**Overview of the calculated minimum direct gap and birefringence of crystals that contain nitrogen**

Calculations with LDA in Quantum ESPRESSO were carried out for 7 crystals that contain nitrogen. The resulting minimum direct gap and birefringence are summarized in the table. The geometries used here had been obtained beforehand by relaxation with PBE.

```
crystal            minimum direct gap (eV)  birefringence, extraordinary less ordinary index
AlN (zinc blende)                      4.0                                            0.0000
BN (zinc blende)                       8.7                                            0.0000
YScInN3 (P3m1)                         2.0                                           -0.0600
KNO3 (R3m)                             2.9                                           -0.2039
GaN (zinc blende)                      1.6                                            0.0000
Li2ZrN2 (P-3m1)                        2.3                                           -0.6277
Li2HfN2 (P-3m1)                        2.6                                           -0.5530
```

For the crystals considered here, birefringence and minimum direct gap vary largely independently of each other.